Table: band gap, lattice parameter a and density for crystals of space group P6_222

The following table gives the band gap, lattice parameter a and density of 6 crystals of space group P6_222. Every value in it was calculated with vdW-DF-cx in SIESTA.

| crystal | band gap (eV) | a (Å) | density (g/cm³) |
|---|---|---|---|
| CrSi2 | 0.346 | 4.398 | 5.1 |
| VSi2 | 0.000 | 4.555 | 4.7 |
| TaGe2 | 0.000 | 4.981 | 11.1 |
| SiO2 | 5.547 | 5.082 | 2.4 |
| TiO2 | 3.481 | 5.659 | 2.3 |
| SnO2 | 1.644 | 5.903 | 3.7 |

Where the density is higher, the lattice parameter a is mostly smaller. Not every pair fits. For TaGe2 and CrSi2 the density is 11.1 g/cm³ and 5.1 g/cm³, the lattice parameter a 4.981 Å and 4.398 Å, so TaGe2 has the larger lattice parameter a in spite of its higher density.